# Computed densities of states near the Fermi level of crystals that contain tantalum

Here 8 crystals that contain tantalum are listed with densities of states near the Fermi level. These values were calculated in ABINIT 10.8.3 with PBE. The crystal structures had been relaxed beforehand with r2SCAN. The column of mean atomic mass needs no calculation. The formula fixes it.

| crystal | DOS within 0.2 eV of the Fermi level (states/eV per atom) | mean atomic mass (u) |
|---|---|---|
| TaSiC2 (R3m) | 0.379 | 58.26 |
| TaNbRu6 (P4/mmm) | 1.161 | 110.03 |
| Ba2TiTaO6 (P4/mmm) | 0.228 | 59.95 |
| TaMo3N4 (P-6m2) | 0.338 | 65.60 |
| TaSi2C3 (P3m1) | 0.391 | 45.53 |
| HfTa2SiC2 (P-3m1) | 0.594 | 98.75 |
| TiTa3Mo4 (Cmm2) | 0.942 | 121.81 |
| TaNb2CN2 (P-6m2) | 0.410 | 67.80 |

The density of states near the Fermi level ranges from 0.228 states/eV per atom for Ba2TiTaO6 to 1.161 states/eV per atom for TaNbRu6. In most pairs of crystals, the one with the higher mean atomic mass also has the higher density of states near the Fermi level. Compare Ba2TiTaO6 with TaSi2C3. The mean atomic mass of Ba2TiTaO6 is higher: 59.95 u against 45.53 u. The density of states near the Fermi level of Ba2TiTaO6 is lower: 0.228 states/eV per atom against 0.391 states/eV per atom.